**Calculated elastic constant C13 and formation energy for crystals that contain magnesium**

Below are elastic constant C13 and formation energy of 6 crystals that contain magnesium. All values were calculated with r2SCAN using the unnamed code.

```
crystal     structure  C13 (GPa)  formation energy (eV/atom)
Mg2GaAgSe4      I-42m         46                      -1.001
Mg6TeSe5         P3m1         33                      -1.389
MgZn2O3          P3m1         91                      -2.043
MgZnSe2          P3m1         36                      -1.138
MgZn2Te3         P3m1         27                      -0.712
MgSb2O6      P4_2/mnm        118                      -1.953
```

The formation energy is highest for MgZn2Te3 at -0.712 eV/atom and lowest for MgZn2O3 at -2.043 eV/atom. The elastic constant C13 and the formation energy tend to move in opposite directions across the table. Compare Mg2GaAgSe4 with Mg6TeSe5: elastic constant C13 46 GPa and 33 GPa, formation energy -1.001 eV/atom and -1.389 eV/atom. Here the higher elastic constant C13 comes with the higher formation energy.